Crystals that contain tin: Young's modulus and volume per atom

For 8 crystals that contain tin, Young's modulus and volume per atom as calculated with PET-OMat-S using UPET.

```json
[
  {"crystal": "SiGe2SnO8 (Cmm2)", "Young's modulus (GPa)": 297, "volume per atom (Å³)": 9.988},
  {"crystal": "Fe2NiSn (Ama2)", "Young's modulus (GPa)": 166, "volume per atom (Å³)": 13.671},
  {"crystal": "Al4Cu4PdSn (Cm)", "Young's modulus (GPa)": 126, "volume per atom (Å³)": 15.286},
  {"crystal": "TiCuSn2O6 (R3)", "Young's modulus (GPa)": 102, "volume per atom (Å³)": 12.656},
  {"crystal": "Ni3Sn2BiSb (Cm)", "Young's modulus (GPa)": 97, "volume per atom (Å³)": 19.073},
  {"crystal": "Al8Sn3C3 (C2/m)", "Young's modulus (GPa)": 62, "volume per atom (Å³)": 17.977},
  {"crystal": "YSn3 (Cu3Au type)", "Young's modulus (GPa)": 43, "volume per atom (Å³)": 26.359},
  {"crystal": "ZnNiSn8 (C222)", "Young's modulus (GPa)": 42, "volume per atom (Å³)": 24.725}
]
```

Of all entries, YSn3 has the largest volume per atom and SiGe2SnO8 the smallest volume per atom, with 26.359 Å³ and 9.988 Å³. Where Young's modulus is higher, volume per atom is mostly smaller. Against the trend, Fe2NiSn has a higher Young's modulus than TiCuSn2O6, 166 GPa against 102 GPa, while its volume per atom of 13.671 Å³ is larger than the 12.656 Å³ of TiCuSn2O6.